Point defects in crystals that contain zirconium: calculated defect formation energy, maximum shift of a host atom and outward shift of the neighbours

The following values of defect formation energy, maximum shift of a host atom and outward shift of the neighbours were obtained from SevenNet-0 calculations in SevenNet for 17 point defects in crystals that contain zirconium.

```
crystal     crystal structure                                               defect  defect formation energy (eV)  max. shift of a host atom (Å)  mean outward shift of neighbours (Å)
ZrTi3O8                  C222           Ti vacancy (site 1 of 2), cell of 35 atoms                         12.70                           1.14                                  0.34
ZrHfGe2O8                 I-4    Zr-on-Ge antisite (site 2 of 2), cell of 24 atoms                         -4.26                           0.21                                  0.20
ZrHfO4                 P2_1/c                         Zr vacancy, cell of 35 atoms                         16.03                           0.28                                  0.15
ZrHfAl4C5                 R3m           Al vacancy (site 4 of 4), cell of 32 atoms                          4.79                           0.21                                  0.14
ZrHfTi2O8                 I-4    Hf-on-Ti antisite (site 2 of 2), cell of 24 atoms                         -1.10                           0.15                                  0.13
BaZrO3       cubic perovskite                         Ba vacancy, cell of 39 atoms                          7.65                           0.12                                  0.12
Zr2Hf3N5                 R-3m                         Zr vacancy, cell of 29 atoms                          2.66                           0.10                                  0.08
ZrNbCN                    R3m                          C vacancy, cell of 27 atoms                          1.18                           0.09                                  0.06
Ba2ZrHfO6              P4/mmm  O vacancy (next to 1 Hf and 1 Zr), cell of 29 atoms                          6.77                           0.10                                  0.06
ZrO2                   Pca2_1            O vacancy (3-fold site), cell of 23 atoms                          6.15                           0.10                                  0.05
ZrHf2Te2S4                  –           Zr-on-Hf antisite, sheet, cell of 36 atoms                          0.10                           0.04                                  0.03
Sr2ZrHfO6                Pmna                  Zr-on-Hf antisite, cell of 40 atoms                          0.78                           0.03                                  0.02
Zr2Nb3CN4                  Cm            N vacancy (site 3 of 4), cell of 29 atoms                          2.36                           0.10                                  0.00
Zr2HfTiO8               P-42m                  Hf-on-Zr antisite, cell of 24 atoms                         -0.59                           0.03                                 -0.02
ZrHf3O8                 I-42m           O vacancy (10-fold site), cell of 23 atoms                          6.51                           0.20                                 -0.05
Zr2HfTiSi4                 Pm    Ti-on-Zr antisite (site 2 of 2), cell of 32 atoms                          0.35                           0.08                                 -0.06
Zr3TiWC5                  R3m     W-on-Zr antisite (site 2 of 3), cell of 30 atoms                          1.56                           0.10                                 -0.09
```

The outward shift of the neighbours is largest for the Ti vacancy in ZrTi3O8, at 0.34 Å, and smallest for the W-on-Zr antisite in Zr3TiWC5, at -0.09 Å. In most cases, the crystals with a larger outward shift of the neighbours are also those with a larger maximum shift of a host atom. One exception concerns the C vacancy in ZrNbCN and the O vacancy in ZrHf3O8. The outward shift of the neighbours is larger for the C vacancy in ZrNbCN (0.06 Å) than for the O vacancy in ZrHf3O8 (-0.05 Å), while the maximum shift of a host atom of the C vacancy in ZrNbCN, at 0.09 Å, is smaller than that of the O vacancy in ZrHf3O8, at 0.20 Å. The tendency is also not followed by the Zr-on-Hf antisite in ZrHf2Te2S4 relative to the W-on-Zr antisite in Zr3TiWC5. At 0.03 Å, the outward shift of the neighbours of the Zr-on-Hf antisite in ZrHf2Te2S4 is larger than that of the W-on-Zr antisite in Zr3TiWC5 (-0.09 Å), whereas the maximum shift of a host atom of the Zr-on-Hf antisite in ZrHf2Te2S4, at 0.04 Å, is smaller than that of the W-on-Zr antisite in Zr3TiWC5, at 0.10 Å. The energies listed are those of neutral defects, with the pure elements as the reservoir for exchanged atoms.